Crystals that contain titanium: density of states near the Fermi level, Poisson's ratio, transverse speed of sound and longitudinal speed of sound

The table below lists the density of states near the Fermi level, Poisson's ratio, transverse speed of sound and longitudinal speed of sound of 6 crystals that contain titanium, calculated with PBEsol in Quantum ESPRESSO.

| crystal | structure | DOS within 0.2 eV of the Fermi level (states/eV per atom) | Poisson's ratio | transverse speed of sound (km/s) | longitudinal speed of sound (km/s) |
|---|---|---|---|---|---|
| TiTaNb2 | Heusler | 1.79 | 0.424 | 1.64 | 4.53 |
| TiAl2 | Cmcm | 0.72 | 0.252 | 4.28 | 7.43 |
| TiAl2Ru3 | P4/mmm | 0.66 | 0.290 | 3.63 | 6.68 |
| TiPd3 | Cu3Au type | 0.57 | 0.289 | 3.12 | 5.74 |
| Hf2TiN3 | I4/mmm | 0.33 | 0.248 | 3.88 | 6.70 |
| TiSe | WC type | 0.21 | 0.216 | 3.77 | 6.27 |

In most cases, a crystal with a higher density of states near the Fermi level also has a higher Poisson's ratio. TiAl2 and TiAl2Ru3 run against this tendency. TiAl2 has the higher density of states near the Fermi level of the two (0.72 states/eV per atom against 0.66 states/eV per atom), yet its Poisson's ratio is lower (0.252 against 0.290). Of the crystals in the table, TiTaNb2 has the highest Poisson's ratio (0.424) and TiSe the lowest (0.216).